Using PBEsol in VASP, the density of states near the Fermi level and net spin moment per atom were calculated for 10 films with (110) faces, and the results are tabulated below.

```
crystal           crystal structure                     film  DOS within 0.2 eV of the Fermi level (states/eV per atom)  net moment per atom (μB)
NiCu(110)                      C2/m                    4.7 Å                                                      1.335                       0.2
MnGa(110)                    P4/mmm                    3.8 Å                                                      1.165                       1.6
CoCuPt2(110)                   Pmmm                    4.3 Å                                                      1.147                       0.7
Fe2Co3Ni(110)                  Pmm2                    4.0 Å                                                      1.092                       1.9
TiAu(110)                         –   7 Å, Au at the surface                                                      1.084                       0.4
Fe5Cu2(110)                       –  14 Å, Cu at the surface                                                      0.989                       1.6
Al3Fe2(110)                       –   7 Å, Fe at the surface                                                      0.953                       0.4
Ta10CoRuMo8(110)                  –   9 Å, Ru at the surface                                                      0.804                       0.0
Fe2CoRh(110)                Heusler                    6.1 Å                                                      0.779                       2.2
Al2CoAg(110)                   P4mm                    6.8 Å                                                      0.575                       0.0
```

The data show no evident relation between the net spin moment per atom and the density of states near the Fermi level. The 3 crystals that contain copper have a mean density of states near the Fermi level of 1.157 states/eV per atom, against 0.922 states/eV per atom for the others. The density of states near the Fermi level of NiCu(110) is the highest in the table, at 1.335 states/eV per atom, and that of Al2CoAg(110) the lowest, at 0.575 states/eV per atom.